Minimum direct gaps of crystals of two elements

For 12 crystals of two elements, the table gives the minimum direct gaps as calculated in Quantum ESPRESSO at the PBEsol level. All structures had been relaxed beforehand with PBE. The column for mean atomic mass comes from the formula, not from the calculations.

```
crystal,mean atomic mass (u),minimum direct gap (eV)
TiO2 (fluorite),26.6,1.74
Y2O3 (R-3c),45.2,4.50
Nb2O5 (Pmmn),38.0,3.06
Li2O (antifluorite),10.0,5.14
TiC (P6_3mc),29.9,0.45
BN (wurtzite),12.4,8.14
Al2O3 (Pnnm),20.4,3.33
Si2Sn (I-4m2),58.3,0.27
BeO (wurtzite),12.5,7.33
InP (wurtzite),72.9,0.39
Si4Sn (Cm),46.2,0.43
CdS (NiAs type),72.2,0.39
```

The minimum direct gap ranges from 0.27 eV for Si2Sn to 8.14 eV for BN. There is a tendency for the minimum direct gap to be smaller when the mean atomic mass is higher. The tendency does not hold for Y2O3 and TiO2. Although Y2O3 has a higher mean atomic mass (45.2 u against 26.6 u), its minimum direct gap of 4.50 eV is larger than the 1.74 eV of TiO2. For the 6 entries that contain oxygen, the mean minimum direct gap comes to 4.18 eV. The other entries average 1.68 eV.